The table below lists the band gaps of 11 crystals of space group Fm-3m, as calculated with r2SCAN in Quantum ESPRESSO 7.5. The crystal structures used here had previously been relaxed with PBE. The column of mean atomic mass is given for reference and follows from the formula alone.

```
crystal	band gap (eV)	mean atomic mass (u)
K2WCl6	0.0	52.75
K2CoAgF6	0.0	35.90
Ba2TiRuO6	0.0	51.96
Cs2PdCl6	1.6	64.99
Na2NiF6	1.8	24.30
Na2YAuCl6	2.3	54.46
Li6HgCl8	2.8	35.06
Ba2LiAgF6	3.3	50.35
Cs2LiLaBr6	4.7	89.11
Li6CdCl8	4.7	29.18
HfZnF6	7.2	44.73
```

No clear relation between band gap and mean atomic mass is apparent in this table. Separating the 4 crystals that contain lithium from the others gives mean band gaps of 3.9 eV and 1.8 eV, respectively.